Results for point defects in crystals that contain oxygen: gap between filled and empty levels and change in volume per atom

This brief records the gap between filled and empty levels and change in volume per atom calculated for 21 point defects in crystals that contain oxygen. All values came from r2SCAN calculations run in the unnamed plane-wave code.

| crystal | crystal structure | defect | gap between filled and empty levels (eV) | change in volume (%) |
|---|---|---|---|---|
| ThO2 | fluorite | F-doped, cell of 24 atoms | 0.0 | 0.671 |
| LaAlO3 | R-3c | Ag-doped, cell of 40 atoms | 1.1 | 3.597 |
| NaHO | P2_1/m | 25% Ba | 0.0 | 62.013 |
| GeO2 | P3_121 | P-doped, cell of 27 atoms | 0.0 | 0.164 |
| Mg2ZnO3 | P-3m1 | Sb-doped, cell of 36 atoms | 0.0 | 5.956 |
| CdSnO3 | Pnma | 25% Bi | 0.0 | 4.173 |
| ZnAg2SiO4 | Pc | Au-doped, cell of 32 atoms | 0.1 | 1.624 |
| HfPbO3 | R3c | Al-doped, cell of 30 atoms | 0.7 | -4.846 |
| ScTaO4 | P2/c | Bi-doped, cell of 24 atoms | 2.7 | 2.006 |
| Na2CO3 | C2/m | 25% B | 0.2 | 1.141 |
| SiO2 | I-42d | Br-doped, cell of 24 atoms | 1.4 | 7.940 |
| CsAuO | I4/mmm | 25% F | 0.6 | 3.520 |
| LiAlO2 | P4_12_12 | Co-doped, cell of 32 atoms | 0.9 | 1.105 |
| SrTiO3 | I4/mcm | 12.5% Bi | 0.0 | 0.722 |
| LiTaO3 | R3c | Co-doped, cell of 40 atoms | 0.0 | -1.307 |
| WO3 | P6/mmm | 11.1% Pt | 0.0 | -0.084 |
| SrO2 | Cmcm | 25% Ba | 2.9 | 5.671 |
| ZrHfO4 | P-4m2 | 12.5% Y | 0.0 | 1.054 |
| Ta2O5 | Pmmn | 12.5% Cr | 1.1 | -1.979 |
| MgZn2O3 | Pmm2 | Y-doped, cell of 48 atoms | 0.0 | 2.459 |
| NbGaO4 | C2/m | 16.7% Zn | 0.4 | 0.635 |

The change in volume per atom was largest for NaHO with 25% Ba, with 62.013 %, and smallest for Al-doped HfPbO3, with -4.846 %. In this set, the change in volume per atom did not follow the gap between filled and empty levels in any clear way.